### Minimum optical phonon frequency, maximum zone-centre phonon frequency without LO shift, formation energy and volume per atom in a set of crystals of space group P3m1

This table collects PET-OMat-S results for the minimum optical phonon frequency, maximum zone-centre phonon frequency without LO shift, formation energy and volume per atom of 9 crystals of space group P3m1. I performed the calculations with UPET.

\begin{tabular}{lrrrr}
\hline
crystal & min. optical phonon at Γ (cm⁻¹) & max. phonon at Γ, no LO shift (cm⁻¹) & formation energy (eV/atom) & volume per atom (Å³) \\
\hline
Al6AsN5 & 23.86 & 810.9 & -1.116 & 12.548 \\
Ta2Mo3CN4 & 73.77 & 695.9 & -0.637 & 10.556 \\
InAgSe2 & 32.44 & 203.4 & -0.358 & 29.292 \\
Ga3SbP2 & 48.30 & 344.3 & -0.255 & 23.747 \\
In2Ni2Au & 80.06 & 222.4 & -0.152 & 17.427 \\
Al3Bi2As & 33.46 & 333.4 & -0.031 & 30.012 \\
Si7Ge5 & 48.56 & 476.6 & 0.025 & 21.713 \\
InCuSn & 55.59 & 164.8 & 0.094 & 21.857 \\
Co2BrN & 96.60 & 568.1 & 0.157 & 14.213 \\
\hline
\end{tabular}

In general, the volume per atom is smaller where the maximum zone-centre phonon frequency without LO shift is higher, although the trend is not strict. An exception is found for Al3Bi2As and InCuSn: the maximum zone-centre phonon frequency without LO shift of Al3Bi2As is higher (333.4 cm⁻¹ against 164.8 cm⁻¹), yet its volume per atom is larger (30.012 Å³ against 21.857 Å³). The tendency fails as well for Ga3SbP2 against In2Ni2Au: the maximum zone-centre phonon frequency without LO shift is higher for Ga3SbP2 (344.3 cm⁻¹ vs. 222.4 cm⁻¹), but the volume per atom of Ga3SbP2 is larger (23.747 Å³ vs. 17.427 Å³).